Below are calculated ionisation energy, electron affinity and band gap for 16 films that contain lithium. Method: HSE06@PBE, program: GPAW. The crystal structures were relaxed with PBE beforehand.

| crystal | crystal structure | film | ionisation energy (eV) | electron affinity (eV) | band gap (eV) |
|---|---|---|---|---|---|
| LiNbS2(11-20) | P6_3/mmc | 6.7 Å | 4.08 | 3.48 | 0.60 |
| Li2BrCl(110) | P4/mmm | 5.3 Å | 7.88 | 1.43 | 6.46 |
| Li5Zn7In2P7(110) | – | 14 Å, In at the surface | 4.24 | 2.86 | 1.38 |
| LiNO2(110) | Imm2 | 13.9 Å | 7.56 | 3.55 | 4.02 |
| Na2LiF3(10-10) | P-3m1 | 8.2 Å | 8.66 | 1.41 | 7.25 |
| Li2TaNbO6(010) | Amm2 | 13.3 Å | 8.84 | 3.53 | 5.31 |
| LiI(110) | rock salt | 12.8 Å | 6.56 | 1.90 | 4.66 |
| LiBeAs(100) | P4/nmm | 7.5 Å | 4.45 | 2.52 | 1.94 |
| LiMgP(10-10) | P-62m | 17.0 Å | 4.29 | 3.14 | 1.14 |
| LiInTe2(110) | I-42d | 9.2 Å | 6.08 | 3.70 | 2.38 |
| LiP5(100) | Pna2_1 | 10.5 Å | 4.88 | 3.57 | 1.31 |
| LiGaAsI(11-20) | R3m | 8.3 Å | 5.56 | 3.53 | 2.04 |
| NaLiAl2S4(11-20) | P3m1 | 9.6 Å | 6.54 | 3.15 | 3.40 |
| Na2Li4Te3(110) | – | 8 Å, Li at the surface | 5.51 | 2.71 | 2.80 |
| LiSi2N3(110) | Cmc2_1 | 13.8 Å | 6.44 | 1.41 | 5.04 |
| Li4CdP2(11-20) | R-3m | 4.4 Å | 4.29 | 2.29 | 2.00 |

Of all the crystals here, LiNbS2(11-20) has the lowest ionisation energy, 4.08 eV, and Li2TaNbO6(010) the highest, 8.84 eV. On the whole, band gap goes up with ionisation energy: where the ionisation energy is higher, the band gap tends to be larger too. Compare LiP5(100) and Li4CdP2(11-20): LiP5(100) has an ionisation energy of 4.88 eV and Li4CdP2(11-20) one of 4.29 eV, so LiP5(100) has the higher ionisation energy. Its band gap is smaller, though: 1.31 eV for LiP5(100), 2.00 eV for Li4CdP2(11-20). LiNO2(110) and LiSi2N3(110) are another exception: LiNO2(110) has the higher ionisation energy (7.56 eV against 6.44 eV), yet its band gap is smaller (4.02 eV against 5.04 eV). Splitting the table: 4 crystals contain phosphorus, and their mean ionisation energy is 4.42 eV, against 6.51 eV for the remaining ones.